**Maximum atomic spin moment and substitution energy of manganese-doped crystals that contain boron**

The table covers 6 manganese-doped crystals that contain boron. Each row gives maximum atomic spin moment and substitution energy as calculated with PBEsol, using VASP 6.6.1.

| crystal | crystal structure | defect | max. spin moment of an atom (μB) | substitution energy (eV) |
|---|---|---|---|---|
| FeBO3 | R-3c | Mn-doped, cell of 40 atoms | 3.821 | −1.28 |
| FeCoB | Fmmm | Mn-doped, cell of 36 atoms | 1.824 | −0.08 |
| Fe2B | I4/mcm | Mn-doped, cell of 24 atoms | 1.728 | −0.03 |
| CoB | Pnma | Mn-doped, cell of 32 atoms | 1.127 | 0.40 |
| MoB | Cmcm | Mn-doped, cell of 28 atoms | 1.990 | 0.42 |
| LaAl2Ru2B | P4/mmm | Mn-doped, cell of 24 atoms | 0.002 | 0.95 |

On the whole, the substitution energy falls as the maximum atomic spin moment rises: where the maximum atomic spin moment is larger, the substitution energy tends to be lower. Against this tendency, Mn-doped MoB has a larger maximum atomic spin moment than Mn-doped Fe2B (1.990 μB against 1.728 μB) and yet a higher substitution energy (0.42 eV against −0.03 eV). Mn-doped LaAl2Ru2B has the highest substitution energy in the table, 0.95 eV, and Mn-doped FeBO3 the lowest, −1.28 eV.

I treat the defects as neutral and take their energies for atoms exchanged with the pure elements.